# Table of band gap, density and mean nearest-neighbour distance for crystals of space group Pmm2

For 15 crystals of space group Pmm2, the table gives the band gap, density and mean nearest-neighbour distance as calculated with PBEsol in ABINIT. The mean atomic mass requires no calculation of the crystal. It follows from the formula alone.

```
crystal    band gap (eV)  mean atomic mass (u)  density (g/cm³)  mean nearest-neighbour distance (Å)
YCuSO              0.000                    50              5.0                                 2.16
ScHf2Nb            0.000                   124              9.9                                 3.01
SnPbSe2            0.000                   121              7.3                                 2.97
LuZrHf2            0.000                   156             11.3                                 3.13
Ti3WSi4            0.000                    55              6.3                                 2.61
SnPbTe2            0.000                   145              7.5                                 3.16
LaZrHf2            0.000                   147             10.0                                 3.10
VW2MoC4            0.000                    70             11.7                                 2.16
Pb2TeS             0.328                   144              7.8                                 2.96
Na2CdSiO4          0.731                    31              4.8                                 2.02
TiSnPb2O6          2.128                    68              8.5                                 2.05
ZrTiPb2O6          2.329                    65              8.0                                 2.03
Sr2TiSnO6          2.353                    44              5.7                                 2.09
Al7GaN8            3.078                    23              3.6                                 1.90
BaSrZr2O6          3.259                    50              5.8                                 2.20
```

Crystals with a larger mean nearest-neighbour distance tend to have a higher mean atomic mass as well, though not without exception. Compare BaSrZr2O6 and TiSnPb2O6: the first has the larger mean nearest-neighbour distance, 2.20 Å against 2.05 Å, but its mean atomic mass is lower, 50 u against 68 u. The tendency also fails for YCuSO and ZrTiPb2O6. Of the two, YCuSO has the larger mean nearest-neighbour distance, at 2.16 Å against 2.03 Å, while its mean atomic mass (50 u) is lower than that of ZrTiPb2O6 (65 u). With 3.16 Å, SnPbTe2 has the largest mean nearest-neighbour distance of all, while the mean nearest-neighbour distance of Al7GaN8, 1.90 Å, is the smallest in the table. As a rule, PBEsol underestimates band gaps relative to measurement.